Calculations with PBEsol in VASP 6.6.1 gave the band gap and ionisation energy listed here for 7 films that contain hydrogen. Geometries were taken from a prior relaxation with PBE.

| crystal | crystal structure | film | band gap (eV) | ionisation energy (eV) |
|---|---|---|---|---|
| AlHO2(110) | Pnma | 4.1 Å | 3.9 | 6.632 |
| CaHF(110) | half-Heusler | 5.8 Å | 3.8 | 4.624 |
| Na3HF2(100) | C2/m | 10.0 Å | 3.6 | 4.471 |
| Rb2KScH6(110) | Fm-3m | 6.5 Å | 2.9 | 4.402 |
| SrCaH4(100) | Pmn2_1 | 9.3 Å | 3.0 | 4.325 |
| SrH2(111) | fluorite | 16.9 Å | 1.0 | 3.909 |
| CsH(110) | CsCl type | 16.3 Å | 2.1 | 2.850 |

At 3.9 eV, the band gap of AlHO2(110) is the largest in the table. The smallest is that of SrH2(111), at 1.0 eV. The band gap and the ionisation energy tend to rise together: a larger band gap usually goes with a higher ionisation energy. Compare SrCaH4(100) and Rb2KScH6(110): the band gap is 3.0 eV for SrCaH4(100) and 2.9 eV for Rb2KScH6(110), while the ionisation energy is 4.325 eV and 4.402 eV. So the crystal with the larger band gap here has the lower ionisation energy.